Calculated band gaps for 9 crystals that contain oxygen follow. Method: r2SCAN, program: GPAW 26.7.0. All structures were relaxed with PBEsol before these calculations. Mean atomic mass follows directly from composition and needs no calculation.

| crystal | mean atomic mass (u) | band gap (eV) |
|---|---|---|
| CeSO (half-Heusler) | 63 | 1.37 |
| VGaO4 (P-42_1m) | 31 | 0.93 |
| BaZrHfPbO6 (Pmm2) | 71 | 3.84 |
| ZrTiPb2O6 (P4/mmm) | 65 | 1.98 |
| SiAs2O7 (P2_1/c) | 29 | 3.11 |
| RbNaH2O2 (Pm) | 24 | 3.16 |
| NbCrO4 (I-4m2) | 35 | 0.23 |
| TiC2O6 (C222) | 19 | 3.15 |
| La2MoO6 (P-31m) | 52 | 2.02 |

At the top of the band gap range is BaZrHfPbO6 with 3.84 eV. At the bottom is NbCrO4 with 0.23 eV. Within these crystals, mean atomic mass says little about band gap.